Density of states near the Fermi level and defect formation energy for a set of point defects in crystals that contain tellurium

Calculated values of the density of states near the Fermi level and defect formation energy follow for 10 point defects in crystals that contain tellurium. The method is r2SCAN, and the program is VASP.

```
crystal,crystal structure,defect,DOS within 0.4 eV of the Fermi level (states/eV per atom),defect formation energy (eV)
Y4TeSe2,R-3m,"Y vacancy (6-fold site), cell of 27 atoms",0.61,0.9
Zr2TiTe6,–,"Zr-on-Te antisite (next to 2 Ti and 1 Zr), sheet, cell of 27 atoms",0.53,2.7
PtBiTe,P2_13,"Te-on-Bi antisite, cell of 24 atoms",0.46,0.3
SnTe2,Fd-3m,"Sn vacancy, cell of 23 atoms",0.45,1.6
NbWTe4,–,"Nb-on-Te antisite (next to 2 Nb and 1 W), sheet, cell of 36 atoms",0.43,2.4
Y8SbAs3Te4,R-3m,"Te vacancy (site 1 of 2), cell of 31 atoms",0.39,3.8
GaIn2Te3,P-3m1,"H interstitial, cell of 25 atoms",0.38,0.6
ReMoTe2S2,Imm2,"Te vacancy (next to 2 Mo and 1 Re), cell of 23 atoms",0.33,1.8
Cd3Te2Se,C2,"Cu interstitial, cell of 25 atoms",0.16,1.4
Sn4TeSe2S5,Cm,"S vacancy (site 4 of 4), cell of 23 atoms",0.10,1.6
```

The highest defect formation energy belongs to the Te vacancy in Y8SbAs3Te4 (3.8 eV), the lowest defect formation energy to the Te-on-Bi antisite in PtBiTe (0.3 eV). No clear connection between the defect formation energy and the density of states near the Fermi level can be seen here. The energies listed are those of neutral defects, where atoms are exchanged with the pure elements.